This table gives calculated formation energy and minimum optical phonon frequency of 17 crystals that contain antimony. The calculations were done with PBEsol in VASP.

```
crystal	structure	formation energy (eV/atom)	min. optical phonon at Γ (cm⁻¹)
LaCd2SbO6	R-3	-1.89	70
In4SbP3	P-43m	-0.13	51
In4SbAs3	I-42m	-0.16	44
MgHgSb	half-Heusler	-0.04	95
In4Sb3N	P-4m2	0.15	24
LiCuSb	P6_3mc	-0.28	48
MgSiSb2	Pna2_1	-0.01	35
AlIn2SbN2	Imm2	-0.06	66
AlBiSb2	P-4m2	0.17	33
In5Sb3As2	R3m	-0.10	24
Al2Ga3Sb3As2	Cm	-0.20	49
Ga2SbAs2P	Cm	-0.03	55
AlIn6Sb4P3	R3m	-0.08	21
Al2SbP	P-4m2	-0.27	91
K2Hg2BiSb	P-6m2	-0.33	-38
GaIn4Sb5	Imm2	-0.08	35
Ag2AuSb	P-3m1	0.10	41
```

The highest formation energy belongs to AlBiSb2 with 0.17 eV/atom, the lowest formation energy to LaCd2SbO6 with -1.89 eV/atom. Minimum optical phonon frequency and formation energy do not appear to be linked in any clear way here. Any negative value among the phonon frequencies marks an imaginary mode, which indicates that the structure is not stable in this arrangement.